The table lists the elastic constant C11 and bulk modulus of 12 crystals of three elements, calculated with SevenNet-l3i5 in SevenNet 0.13.0. Unlike the other columns, the mean atomic mass is fixed by the chemical formula.

```
crystal   structure  C11 (GPa)  mean atomic mass (u)  bulk modulus (GPa)
WMo2C3        P-6m2     563.45                    69              381.74
Hf3TiC4        R-3m     476.83                    79              242.97
HfTi2C3      I4/mmm     462.50                    52              240.89
HfNbO4       I4_1md     397.98                    56              212.70
ScNbC2         R-3m     410.11                    40              205.70
Y3TiN4        Pm-3m     342.20                    46              190.03
Al3Ga2N5        R3m     359.36                    29              184.64
Hf2Ti6C5       R-3m     287.86                    54              163.06
GaBP2          P3m1     131.63                    36               94.95
ZnCd2F6       P-3m1     112.84                    45               94.39
MgCd2S3        P3m1      78.15                    58               52.11
Mg3Al2S6         R3      62.82                    29               37.97
```

The bulk modulus ranges from 37.97 GPa for Mg3Al2S6 to 381.74 GPa for WMo2C3. In most cases, a crystal whose elastic constant C11 is higher also has a higher bulk modulus. Compare ScNbC2 with HfNbO4: the elastic constant C11 is 410.11 GPa and 397.98 GPa, so ScNbC2 has the higher elastic constant C11. The bulk modulus of ScNbC2 (205.70 GPa) is nevertheless lower than that of HfNbO4 (212.70 GPa).